### Calculated density and mean nearest-neighbour distance of crystals that contain cadmium

For 13 crystals that contain cadmium, the density and mean nearest-neighbour distance were computed with PBE using SIESTA, and the results are collected in the following table. The mean atomic mass in the table is not a calculated result but follows from the chemical formula.

```
crystal             density (g/cm³)  mean atomic mass (u)  mean nearest-neighbour distance (Å)
Ga2CdO4 (spinel)              6.199                    45                                 2.07
MnCdO2 (Pmmm)                 6.625                    50                                 2.32
CdP2 (I4_122)                 4.178                    58                                 2.38
SrCd3O4 (R-3m)                7.096                    61                                 2.42
CdGeS2 (Pm)                   4.956                    62                                 2.57
CdHgS2 (R3m)                  5.828                    94                                 2.59
In2CdSe4 (I-4)                5.139                    94                                 2.67
Zn11Cd (Pmm2)                 7.699                    69                                 2.70
CsNaCd8As6 (Pmmm)             5.692                    94                                 2.89
Cd2TeSe (R-3m)                6.819                   108                                 2.94
Ca3CdPt3Pb (R-3m)             8.994                   128                                 2.95
CdAu3 (Cu3Au type)           15.626                   176                                 2.98
CaCdPb (P-62m)                6.940                   120                                 3.14
```

When the crystals are compared in pairs, the one with the larger mean nearest-neighbour distance usually also has the higher mean atomic mass. This does not hold for Zn11Cd compared with CdHgS2. With a larger mean nearest-neighbour distance, 2.70 Å versus 2.59 Å, Zn11Cd nonetheless has a lower mean atomic mass, 69 u versus 94 u. The smallest mean nearest-neighbour distance was calculated for Ga2CdO4, 2.07 Å, whereas CaCdPb reaches the largest mean nearest-neighbour distance in the set, 3.14 Å.